Calculations with BLYP in the unnamed plane-wave code were made for 10 crystals with the rock-salt structure, and the volumes per atom obtained from them are listed below. The mean atomic mass was not a result of the calculations. It followed directly from the formula.

\begin{tabular}{lrr}
\hline
crystal & mean atomic mass (u) & volume per atom (Å³) \\
\hline
LiCl & 21.2 & 17.9 \\
NbC & 52.5 & 11.7 \\
AlN & 20.5 & 8.6 \\
NiO & 37.3 & 9.8 \\
FeO & 35.9 & 10.4 \\
LaBi & 173.9 & 39.2 \\
MnO & 35.5 & 11.4 \\
CdO & 64.2 & 14.1 \\
PbTe & 167.4 & 38.2 \\
LuN & 94.5 & 14.0 \\
\hline
\end{tabular}

The mean atomic mass and the volume per atom went largely together: a higher mean atomic mass usually came with a larger volume per atom. An exception was found in NbC and LiCl. Although the mean atomic mass was higher for NbC (52.5 u) than for LiCl (21.2 u), the volume per atom of NbC was smaller: 11.7 Å³ against 17.9 Å³. The volume per atom ranged from 8.6 Å³ for AlN to 39.2 Å³ for LaBi.